Listed are 14 crystals that contain aluminium with their mean nearest-neighbour distance and density, as calculated by PBEsol in VASP. The column of mean atomic mass is derived from the chemical formula alone.

| crystal | mean atomic mass (u) | mean nearest-neighbour distance (Å) | density (g/cm³) |
|---|---|---|---|
| Al2SiO5 (Pnnm) | 20 | 1.7091 | 3.1 |
| Al2GaP3 (Cm) | 36 | 2.3624 | 2.9 |
| GaAlP2 (P-4m2) | 40 | 2.3617 | 3.2 |
| Ti2Al6Co2NiCu (Pmm2) | 41 | 2.5733 | 5.2 |
| AlB2As3 (I-4m2) | 46 | 2.1633 | 4.6 |
| ZnAl (Fd-3m) | 46 | 2.7448 | 4.8 |
| Ti2NbAl5Co4 (Pm) | 47 | 2.5331 | 5.8 |
| MnAlGe (P4/nmm) | 52 | 2.5065 | 5.9 |
| AlGa4Sb2As3 (R3m) | 77 | 2.5027 | 5.1 |
| AlIn4Sb2P3 (R3m) | 82 | 2.5769 | 4.9 |
| AlGa7Sb8 (Pmm2) | 93 | 2.6472 | 5.4 |
| Al4CuPt2Ir (Cmmm) | 94 | 2.5955 | 11.4 |
| AlW3C2 (P6_3/mmc) | 100 | 2.2290 | 13.5 |
| TiAlIrW (F-43m) | 113 | 2.6635 | 12.9 |

For AlW3C2, a density of 13.5 g/cm³ is obtained, the highest in the table. The lowest, 2.9 g/cm³, is obtained for Al2GaP3. On the whole, the mean atomic mass is higher where the density is higher, although the tendency is not strict. An exception is seen for Ti2NbAl5Co4 and AlIn4Sb2P3: Ti2NbAl5Co4 has the higher density of the two (5.8 g/cm³ against 4.9 g/cm³), yet its mean atomic mass is lower (47 u against 82 u). Since density equals mean atomic mass over volume per atom, the larger volume per atom of AlIn4Sb2P3 (27.792 Å³, compared with 13.377 Å³ for Ti2NbAl5Co4) makes it the less dense crystal, even though its atoms are heavier. Another exception is given by MnAlGe and AlGa7Sb8. Although MnAlGe has a higher density than AlGa7Sb8, 5.9 g/cm³ versus 5.4 g/cm³, a mean atomic mass of 52 u is computed for it, which is lower than the 93 u of AlGa7Sb8. For AlGa7Sb8, heavier atoms are found than for MnAlGe, yet a lower density. More room is taken up per atom in AlGa7Sb8, 28.637 Å³ against 14.383 Å³, which fully explains this because density is mean atomic mass over volume per atom. Averaged over the 3 crystals that contain phosphorus, the density is 3.7 g/cm³. For the remaining crystals the average is 7.1 g/cm³.